Mean nearest-neighbour distance, effective electron mass and band gap for a set of crystals that contain silicon

For 13 crystals that contain silicon, the mean nearest-neighbour distance, effective electron mass and band gap were calculated with r2SCAN using VASP 6.6.1. The results are given in the table. Values of the mean atomic mass were obtained from the formula, not from the calculations.

| crystal | structure | mean nearest-neighbour distance (Å) | mean atomic mass (u) | electron mass (mₑ) | band gap (eV) |
|---|---|---|---|---|---|
| HfPdSi | half-Heusler | 2.611 | 104.3 | 0.7 | 0.8 |
| Ag2HgSiTeSe2O | Cm | 2.210 | 93.2 | 0.2 | 0.3 |
| ZrHf5Si2O16 | I-4m2 | 1.892 | 54.0 | 2.4 | 4.5 |
| Hf3Si3N8 | Imm2 | 1.866 | 52.3 | 0.5 | 1.9 |
| Si2GeSn3N8 | Pm | 1.841 | 42.6 | 0.3 | 1.7 |
| InAgSi2O6 | I-42m | 1.913 | 37.5 | 0.4 | 0.7 |
| HfSi3O8 | P2/m | 1.811 | 32.6 | 0.8 | 2.4 |
| HfSi5N8 | I-4 | 1.754 | 30.8 | 0.8 | 4.0 |
| ZrSiO4 | F-43m | 1.676 | 30.6 | 0.7 | 5.4 |
| Ti2SiGeO8 | I-4m2 | 1.729 | 27.0 | 3.6 | 3.1 |
| Si2BP | I-42d | 2.083 | 24.5 | 0.3 | 0.6 |
| TiSiO4 | C2 | 1.695 | 23.3 | 2.4 | 4.1 |
| SiCO4 | F-43m | 1.402 | 17.3 | 0.7 | 6.3 |

Among the listed crystals, the band gap is largest for SiCO4 (6.3 eV) and smallest for Ag2HgSiTeSe2O (0.3 eV). Crystals with a larger band gap tend to have a smaller mean nearest-neighbour distance, although not without exception. Compared with HfSi3O8, ZrHf5Si2O16 has a larger band gap (4.5 eV against 2.4 eV) and nevertheless a larger mean nearest-neighbour distance (1.892 Å against 1.811 Å).